The mean nearest-neighbour distance, density and formation energy given here for 11 crystals that contain lead are calculated values, obtained with PET-OMat-S in UPET 0.3.1.

```
crystal,mean nearest-neighbour distance (Å),density (g/cm³),formation energy (eV/atom)
K2SnPbCl6 (P4/mmm),3.0317,2.8,-1.556
CsPbCl3 (Amm2),3.0366,4.0,-1.710
ZnSnPbCl6 (P312),2.6070,4.0,-1.194
CaCdPb (P-62m),3.1414,6.9,-0.395
ZrCu2PbTe4 (Pm),2.6876,6.9,-0.396
CdSn2Pb3Te4Se2 (Cmmm),3.1145,7.1,-0.373
Pb3SeS2 (P2/m),3.0235,7.5,-0.550
HfPbH6 (R-3m),2.0138,9.0,0.118
Au2PbP2 (Cmcm),2.4277,10.2,-0.160
PbBi (P4/mmm),3.5683,10.8,0.045
Co2SnPb3 (Fmm2),2.8279,11.4,0.229
```

A higher formation energy is in general accompanied by a higher density. The tendency is not followed by CaCdPb and Pb3SeS2. Although the formation energy of CaCdPb is higher (-0.395 eV/atom against -0.550 eV/atom), its density is lower than that of Pb3SeS2 (6.9 g/cm³ against 7.5 g/cm³).